## Results for crystals of space group P-1: band gaps

Calculated values of band gaps follow for 8 crystals of space group P-1. Method: PBE. Program: GPAW 26.7.0. Relaxation of the structures was done first, with PBEsol. Unlike the other columns, mean atomic mass follows from the formula alone.

```
crystal	mean atomic mass (u)	band gap (eV)
Li4GeO4	18.27	4.103
MgWH2O5	32.24	4.474
MnP4	35.77	0.472
TiGeSn2O8	40.49	1.698
Si4GeSn	50.61	0.469
VW2MoSi8	61.60	0.000
Pd3PtSe4S4	79.87	0.000
Y6NiI10	109.48	0.344
```

Mean band gap: 3.425 eV for the 3 crystals that contain oxygen, 0.257 eV for the rest. On the whole, the band gap is smaller where the mean atomic mass is higher. Not every pair follows the tendency. Y6NiI10 has a higher mean atomic mass than VW2MoSi8 (109.48 u and 61.60 u), but its band gap is larger (0.344 eV and 0.000 eV).